# Calculated Poisson's ratio, lattice parameter a and Grüneisen parameter for crystals with the zinc-blende structure

Below are 8 crystals with the zinc-blende structure, each with its Poisson's ratio, lattice parameter a and Grüneisen parameter as calculated with PET-OMAD-S in UPET.

```
crystal	Poisson's ratio	a (Å)	Grüneisen parameter at 300 K
SiC	0.181	4.358	0.69
BP	0.172	4.519	0.62
GeC	0.185	4.564	0.84
InN	0.325	4.991	0.75
SnC	0.241	5.033	0.87
BeSe	0.224	5.131	0.83
ZnS	0.308	5.357	0.73
AlAs	0.271	5.679	0.49
```

Crystals with a larger lattice parameter a mostly have a higher Poisson's ratio too. InN and BeSe are one counterexample. The lattice parameter a of BeSe (5.131 Å) is larger than that of InN (4.991 Å), but the Poisson's ratio of BeSe (0.224) is lower than that of InN (0.325). If we group by whether the crystals contain carbon, the 3 that do average 0.202 in Poisson's ratio, and the others 0.260.